What follows is a table of density, mean nearest-neighbour distance and formation energy for 13 crystals that contain silicon, computed with UPET at the PET-OMat-S level. The mean atomic mass listed here follows from the formula and is therefore independent of the calculations.

| crystal | density (g/cm³) | mean nearest-neighbour distance (Å) | formation energy (eV/atom) | mean atomic mass (u) |
|---|---|---|---|---|
| BeSiN2 (Pna2_1) | 3.2 | 1.755 | -1.288 | 16.3 |
| Pd5Pt3Si8 (Cm) | 9.2 | 2.442 | -0.586 | 83.9 |
| Ta3NbSi2 (Fmm2) | 11.8 | 2.615 | -0.575 | 115.3 |
| TiTa2Si6 (C222) | 7.3 | 2.569 | -0.494 | 64.3 |
| LaRe2SiC (Cmcm) | 11.0 | 2.247 | -0.435 | 110.3 |
| HfTi4Ta3Si8 (Pmm2) | 7.5 | 2.610 | -0.412 | 71.1 |
| Hf3Ti2Ta3Si8 (Pmm2) | 8.9 | 2.624 | -0.388 | 87.4 |
| TaVSi2 (Pmmm) | 8.3 | 2.560 | -0.232 | 72.0 |
| TaW4Si7Ge3 (Cm) | 10.2 | 2.636 | -0.213 | 88.7 |
| Si3Sn2Pb3 (P3m1) | 6.1 | 2.680 | 0.372 | 117.9 |
| SiC3 (P6_3mc) | 3.2 | 1.655 | 0.442 | 16.0 |
| SiC (C2) | 3.1 | 1.797 | 0.447 | 20.0 |
| Si2Sn (antifluorite) | 4.1 | 2.855 | 0.740 | 58.3 |

The density is highest for Ta3NbSi2, with 11.8 g/cm³, and lowest for SiC, with 3.1 g/cm³. In general, the density follows the mean atomic mass: where the mean atomic mass is higher, the density is usually higher too. An example that runs the other way is Si3Sn2Pb3, whose mean atomic mass of 117.9 u is higher than the 83.9 u of Pd5Pt3Si8, while its density, 6.1 g/cm³, is lower than the 9.2 g/cm³ found for Pd5Pt3Si8. Although the atoms of Si3Sn2Pb3 are heavier on average than those of Pd5Pt3Si8, Si3Sn2Pb3 has the lower density. Density is the mean atomic mass divided by the volume per atom, and the volume per atom of Si3Sn2Pb3, 31.95 Å³, is larger than the 15.18 Å³ of Pd5Pt3Si8, which is enough to explain the result. Taken together, the 6 crystals in the table that contain tantalum reach a mean density of 9.0 g/cm³, while the others average 5.7 g/cm³.